### Calculated density of states near the Fermi level, lattice parameter a and density of crystals of space group P4/mmm that contain nitrogen

Calculations with revPBE in SIESTA gave the density of states near the Fermi level, lattice parameter a and density of the 6 crystals of space group P4/mmm that contain nitrogen in this table.

| crystal | DOS within 0.2 eV of the Fermi level (states/eV per atom) | a (Å) | density (g/cm³) |
|---|---|---|---|
| Ti3NbN4 | 0.4 | 3.0606 | 6.014 |
| HfTiN2 | 0.4 | 3.1472 | 9.623 |
| NbCr3N4 | 0.4 | 3.0379 | 6.491 |
| ZrHfN2 | 0.3 | 3.2498 | 10.191 |
| Hf3NbN4 | 0.3 | 3.2087 | 12.128 |
| TiTaN2 | 0.4 | 3.0893 | 10.260 |

As a tendency, the density of states near the Fermi level is lower where the lattice parameter a is larger. ZrHfN2 has the largest lattice parameter a in the table, 3.2498 Å. NbCr3N4 has the smallest lattice parameter a, 3.0379 Å.